### Calculated band gaps of crystals that contain selenium

The band gaps of 17 crystals that contain selenium were calculated with r2SCAN, using GPAW, and are collected in the table. The crystal structures had previously been relaxed with PBE. The mean atomic mass needs no calculation beyond the formula itself.

```
crystal       structure  band gap (eV)  mean atomic mass (u)
CdSe          rock salt           0.00                  95.7
SnSe          rock salt           0.00                  98.8
LaCeTa2Se2         P4mm           0.00                 133.1
Hg2SeS            P-4m2           0.00                 128.1
CuPb4Se4S4          R3m           0.00                 102.8
Pd2TeSe           P-6m2           0.00                 104.9
Zr3Se            P6_322           0.00                  88.2
In2CuAgSe2S2        P-4           0.19                  77.9
Pb4Te2SeS            Pm           0.77                 149.4
MgZnSe2            R-3m           0.85                  61.9
GaAuGeSe4           I-4           0.89                  93.6
ZnCdSe2           P-4m2           1.19                  83.9
Lu2Se2S           P-6m2           1.28                 108.0
ZnSe           wurtzite           1.76                  72.2
MgCdSe2            P3m1           1.81                  73.7
Al2SeS           Pmn2_1           2.06                  41.2
LiGaSe2           I-42d           2.48                  58.7
```

- There is a general tendency for the band gap to decrease as the mean atomic mass increases.
- Lu2Se2S and Zr3Se go against this: Lu2Se2S has the higher mean atomic mass (108.0 u against 88.2 u), yet its band gap is larger (1.28 eV against 0.00 eV).
- Pb4Te2SeS and CdSe are a further exception. Pb4Te2SeS has the higher mean atomic mass (149.4 u against 95.7 u), yet its band gap of 0.77 eV is larger than that of CdSe, which is 0.00 eV.

These results say nothing about whether every crystal listed can actually be made. Some of them exist only on paper.